The change in volume per atom, gap between filled and empty levels and distance to the site's neighbours of 8 point defects in crystals that contain silicon are given in the table. All of them were obtained from calculations with PBEsol in the unnamed code.

| crystal | crystal structure | defect | change in volume (%) | gap between filled and empty levels (eV) | mean distance to neighbours (Å) |
|---|---|---|---|---|---|
| Si2Ge2SnC | P3m1 | As-doped, −2% biaxial strain in the (0001) plane, cell of 24 atoms | 0.194 | 0.000 | 2.3682 |
| SiO2 | P4_12_12 | 6.25% Fe | 0.385 | 0.692 | 1.7646 |
| YScSi2O7 | C2 | Bi-doped, cell of 33 atoms | 4.725 | 0.443 | 2.0771 |
| WSi2 | P6_222 | Al-doped, cell of 27 atoms | 0.579 | 0.000 | 2.6327 |
| Si2N2O | Cmc2_1 | Mn-doped, cell of 40 atoms | 0.795 | 0.376 | 1.8164 |
| ScInSi2O7 | C2 | Cd-doped, cell of 44 atoms | 0.776 | 0.033 | 2.3018 |
| Si | Cmcm | Ni-doped, cell of 36 atoms | -1.127 | 0.000 | 2.2507 |
| SiGe2Sn | P-4m2 | 12.5% B | -2.749 | 0.000 | 2.1436 |

- Among the 4 crystals that contain oxygen, the gap between filled and empty levels averages 0.386 eV, while the other crystals average 0.000 eV.
- The gap between filled and empty levels and the distance to the site's neighbours mostly move in opposite directions here, with a larger gap between filled and empty levels usually meaning a smaller distance to the site's neighbours.
- Compare Cd-doped ScInSi2O7 with SiGe2Sn with 12.5% B: the gap between filled and empty levels is 0.033 eV for Cd-doped ScInSi2O7 and 0.000 eV for SiGe2Sn with 12.5% B, so Cd-doped ScInSi2O7 has the larger gap between filled and empty levels. Even so, its distance to the site's neighbours of 2.3018 Å is larger than the 2.1436 Å of SiGe2Sn with 12.5% B.